Using MACE 0.3.16 and MACE-MPA-0, we obtained the surface energy and mean nearest-neighbour distance of 15 films that contain iron, listed in the table that follows.

```
crystal            crystal structure    film  surface energy (J/m²)  mean nearest-neighbour distance (Å)
TaFeO4(001)                   P2_1/c   5.1 Å                  0.914                                 1.89
Fe4Ni3(110)                     C2/m   7.9 Å                  2.297                                 2.39
TaNbAl2Fe4(11-20)               R-3m   4.2 Å                  2.279                                 2.50
FeNiB2(010)                     Amm2   8.8 Å                  2.646                                 1.93
Fe3Co2Pd(100)                   Cmmm   6.0 Å                  1.866                                 2.47
FeCoNi(100)                     I4mm   3.7 Å                  2.431                                 2.38
FeSi2(111)                  fluorite  12.4 Å                  1.172                                 2.29
FeCo(001)                       Imma  16.1 Å                  2.293                                 2.45
FeGe(001)                      P2_13   7.0 Å                  1.379                                 2.40
LaFePtSi2(100)                 I-4m2   6.1 Å                  1.416                                 2.48
CrFeB8(110)                     P2/m   5.0 Å                  1.971                                 1.75
Fe3Co2Pt(010)                   Cmmm   5.8 Å                  2.469                                 2.55
LaMnFeGe2(100)                 I-4m2   8.2 Å                  1.238                                 2.50
Fe2B(101)                     I4/mcm   4.8 Å                  2.746                                 2.07
FeNi(11-20)                  WC type   6.2 Å                  2.527                                 2.44
```

Knowing the mean nearest-neighbour distance of a crystal in this set says little about its surface energy.